Calculations with rev-vdW-DF2 in VASP gave the substitution energy and maximum gap near the Fermi level of 6 bismuth-doped crystals that contain tellurium shown in the table.

| crystal | crystal structure | defect | substitution energy (eV) | max. gap near the Fermi level (eV) |
|---|---|---|---|---|
| Ge2Sb2Te5 | P-3m1 | Bi-doped, cell of 36 atoms | 0.279 | 0.20 |
| WMo3Te4Se4 | P3m1 | Bi-doped, cell of 48 atoms | 1.294 | 0.33 |
| GeSnTeS | R3m | Bi-doped, cell of 28 atoms | 0.519 | 0.33 |
| WMoTe3Se | P-3m1 | Bi-doped, cell of 36 atoms | 1.444 | 0.38 |
| MoTeSe | P6_3mc | Bi-doped, cell of 24 atoms | 1.319 | 0.55 |
| WTe2 | P6_3/mmc | Bi-doped, cell of 24 atoms | 1.517 | 0.61 |

The largest maximum gap near the Fermi level in the table is that of Bi-doped WTe2 (0.61 eV), the smallest that of Bi-doped Ge2Sb2Te5 (0.20 eV). Maximum gap near the Fermi level and substitution energy tend to rise together across the table. The tendency does not hold for Bi-doped MoTeSe compared with Bi-doped WMoTe3Se. Although Bi-doped MoTeSe has the larger maximum gap near the Fermi level (0.55 eV, against 0.38 eV for Bi-doped WMoTe3Se), its substitution energy of 1.319 eV is lower than the 1.444 eV of Bi-doped WMoTe3Se. All defects are neutral, and defect energies are given relative to the pure elements as the source and sink of atoms.